For 10 crystals that contain ruthenium, the table gives the net spin moment per atom, density and mean nearest-neighbour distance as calculated with r2SCAN in the unnamed plane-wave code. The column of mean atomic mass is derived from the formula rather than calculated.

```
crystal               mean atomic mass (u)  net moment per atom (μB)  density (g/cm³)  mean nearest-neighbour distance (Å)
MnCoRuSi (F-43m)                      60.8                      1.01             8.46                                2.493
LaAl2RuO6 (R32)                       39.0                      0.50             6.19                                1.975
MgRuO3 (R3c)                          34.7                      0.40             5.58                                1.983
Ba2RuPbO6 (P4/mmm)                    67.9                      0.29             7.64                                2.201
K2TaRuO6 (Fm-3m)                      45.6                      0.29             6.20                                2.123
Ba3ZrRu2O9 (P-3m1)                    56.6                      0.27             6.99                                2.179
Sr2TiRuO6 (I4/m)                      42.0                      0.20             5.82                                2.095
Ca2LiRuO6 (I4/m)                      28.4                      0.10             4.30                                1.991
La2AlRuO6 (Fm-3m)                     50.2                      0.10             7.21                                2.051
Al6Co3PtRu2 (P4/mmm)                  61.3                      0.06             8.12                                2.508
```

The net spin moment per atom ranges from 0.06 μB for Al6Co3PtRu2 to 1.01 μB for MnCoRuSi. No evident pattern links the mean nearest-neighbour distance to the net spin moment per atom among these crystals. LaAl2RuO6 and Ca2LiRuO6 have nearly the same mean nearest-neighbour distance, 1.975 Å and 1.991 Å, but clearly different values of net spin moment per atom, 0.50 μB and 0.10 μB.